# Calculated band gaps of crystals that contain oxygen

Listed below are 7 crystals that contain oxygen together with their band gaps, as calculated with PBE in Quantum ESPRESSO 7.5. The crystal structures had been relaxed beforehand with PBEsol. The mean atomic mass is not a result of the calculations. It follows directly from the chemical formula.

| crystal | structure | mean atomic mass (u) | band gap (eV) |
|---|---|---|---|
| HfSiO4 | I-4m2 | 45.1 | 4.16 |
| Hf2TiSnO8 | P3m1 | 54.3 | 3.81 |
| LiZr2BiO6 | C2/m | 49.4 | 2.64 |
| Nb2SnPb3O9 | P-3m1 | 71.3 | 1.35 |
| Nb3VO8 | C222 | 38.1 | 0.00 |
| HfRuPb2O6 | Fm-3m | 79.0 | 0.00 |
| Y2AgO4 | I4/mmm | 50.0 | 0.00 |

In this table, the mean atomic mass and the band gap show no clear relation to each other. A useful split is between the 3 crystals that contain hafnium and the others. The mean band gap is 2.66 eV for the former and 1.00 eV for the latter. LiZr2BiO6 and Y2AgO4 have almost equal mean atomic mass, 49.4 u and 50.0 u, yet their band gap is quite different: 2.64 eV for the first and 0.00 eV for the second.